The following table covers 9 films that contain zinc and gives their electron affinity and minimum direct gap as calculated with LDA in VASP.

| crystal | crystal structure | film | electron affinity (eV) | minimum direct gap (eV) |
|---|---|---|---|---|
| MgZn4S5(11-20) | R3m | 5.7 Å | 3.750 | 2.51 |
| Mg3ZnO4(11-20) | P3m1 | 6.4 Å | 3.327 | 2.37 |
| ZnSnO3(001) | C2/m | 5.8 Å | 5.924 | 2.15 |
| ZnCdHgS3(010) | Imm2 | 4.0 Å | 4.153 | 1.66 |
| ZnCdSe2(11-20) | R3m | 8.1 Å | 4.333 | 1.54 |
| Zn5TeS4(100) | I-4m2 | 5.8 Å | 4.011 | 1.35 |
| Zn2CdHg2Te5(010) | Cm | 6.6 Å | 4.000 | 1.22 |
| ZnBi(001) | Pbca | 4.1 Å | 3.734 | 0.81 |
| ZnCdSb3I(010) | Cc | 15.0 Å | 4.579 | 0.38 |

The table shows no clear relation between the minimum direct gap and the electron affinity. Averaged over the 4 crystals that contain cadmium, the minimum direct gap is 1.20 eV. The other crystals average 1.84 eV.